**Crystals that contain zirconium compared by elastic constant C12 and elastic constant C11**

Here we look at 14 crystals that contain zirconium. For each one, the elastic constant C12 and elastic constant C11 were computed with PET-OMat-S, using UPET, and the results are collected in the table.

\begin{tabular}{lrr}
\hline
crystal & C12 (GPa) & C11 (GPa) \\
\hline
Zr4Sn2CN (P-3m1) & 89 & 208 \\
ZrCrN2 (P-6) & 165 & 335 \\
Zr2WMo3N6 (P3m1) & 155 & 469 \\
LaZrTaO6 (P312) & 130 & 256 \\
Zr2Fe8WMo (P3m1) & 45 & 177 \\
ZrNb3Mo2C3 (P3m1) & 110 & 364 \\
ZrWN (P3m1) & 121 & 366 \\
Zr3Hf2In (P-6m2) & 68 & 147 \\
ZrSi5N8 (R-3m) & 111 & 541 \\
Li2ZrWO6 (R3) & 54 & 219 \\
ZrCrMo4N6 (P3m1) & 157 & 433 \\
ZrVCo6Ge5 (P-6m2) & 110 & 285 \\
Zr4BS2N (P-3m1) & 90 & 256 \\
MgZrTlAg (F-43m) & 68 & 86 \\
\hline
\end{tabular}

The highest elastic constant C11 belongs to ZrSi5N8 (541 GPa), the lowest to MgZrTlAg (86 GPa). As a rough rule, crystals with a higher elastic constant C12 also tend to have a higher elastic constant C11. Not every pair follows this rule. ZrCrN2 has a higher elastic constant C12 than ZrSi5N8 (165 GPa against 111 GPa), yet its elastic constant C11 is lower: 335 GPa against 541 GPa.